### Crystals that contain gallium and their minimum direct gap and volume per atom

The following table contains calculated minimum direct gap and volume per atom for 8 crystals that contain gallium. All calculations used r2SCAN0 and were run in VASP.

```
crystal       structure  minimum direct gap (eV)  volume per atom (Å³)
GaAgTe2           P-4m2                     1.43                30.272
GaSb        zinc blende                     1.83                28.242
GaAgSe2           P-4m2                     1.93                24.544
AgGaS2            P-4m2                     2.86                21.302
GaP         zinc blende                     3.95                19.969
Mg2GaIn3O8         R-3m                     4.87                11.960
YGaN2              R-3m                     4.30                11.752
Mg2Al3GaO8         R-3m                     7.89                 9.474
```

The values of volume per atom span the interval between 9.474 Å³, for Mg2Al3GaO8, and 30.272 Å³, for GaAgTe2. Crystals with a larger minimum direct gap generally have a smaller volume per atom, although the trend is not without exceptions. The trend does not hold for Mg2GaIn3O8 and YGaN2. The minimum direct gap is larger for Mg2GaIn3O8 (4.87 eV) than for YGaN2 (4.30 eV), but the volume per atom of Mg2GaIn3O8, 11.960 Å³, is larger than the 11.752 Å³ of YGaN2. Averaged over the 3 crystals that contain silver, the volume per atom is 25.373 Å³. For the other crystals the average is 16.279 Å³.